The data set covers 8 crystals of space group P4/mmm. Their formation energy and mean nearest-neighbour distance are computed values, from MS0 calculations run in VASP 6.6.1. Mean atomic mass depends only on the formula, so it is listed as given rather than computed.

```
crystal     mean atomic mass (u)  formation energy (eV/atom)  mean nearest-neighbour distance (Å)
CsZn4AsN2                     62                      0.1039                               2.3317
CsZn4AsP2                     66                     −0.2859                               2.6016
CsZn4Sb2As                    89                     −0.1875                               2.8194
CsZn4Bi2As                   111                     −0.1084                               2.8490
InNiAu2                      142                     −0.1013                               2.8218
AgBiTe2                      143                     −0.0370                               3.0662
InCuAu2                      143                     −0.1354                               2.8348
InAu2Pd                      154                     −0.3272                               2.8588
```

Sorting the table by mean nearest-neighbour distance shows that the mean atomic mass is mostly higher where the mean nearest-neighbour distance is larger, though not in every case. The trend does not hold for CsZn4Bi2As and InNiAu2. Although CsZn4Bi2As has the larger mean nearest-neighbour distance of the two (2.8490 Å versus 2.8218 Å), its mean atomic mass of 111 u is lower than that of InNiAu2 (142 u). Although their mean nearest-neighbour distance is almost identical, 2.8194 Å for CsZn4Sb2As and 2.8348 Å for InCuAu2, the two differ markedly in mean atomic mass: 89 u against 143 u.

Not every crystal in this data set has necessarily been made. The calculations do not settle that question, and some entries are purely theoretical.